Calculation setup: PET-OMat-S, code UPET 0.3.1. The table gives elastic constant C44 and estimated Vickers hardness for 6 crystals of three elements.

| crystal | structure | C44 (GPa) | estimated Vickers hardness (GPa) |
|---|---|---|---|
| In2SbAs | P-4m2 | 28 | 3.2 |
| Ga2SbP | P-4m2 | 43 | 5.5 |
| Al5B2N7 | R3m | 106 | 15.2 |
| GaAlAs2 | R3m | 36 | 6.0 |
| In2AsP | P3m1 | 24 | 4.2 |
| Al6As5P | P3m1 | 36 | 6.2 |

The highest elastic constant C44 in the table belongs to Al5B2N7 (106 GPa), the lowest to In2AsP (24 GPa). Crystals with a higher estimated Vickers hardness tend to have a higher elastic constant C44 as well, though not without exceptions. The tendency breaks for Al6As5P and Ga2SbP. Although the estimated Vickers hardness of Al6As5P (6.2 GPa) is higher than that of Ga2SbP (5.5 GPa), the elastic constant C44 of Al6As5P (36 GPa) is lower than that of Ga2SbP (43 GPa). For the 3 entries that contain aluminium, the average elastic constant C44 comes to 59 GPa, and for the remainder to 32 GPa.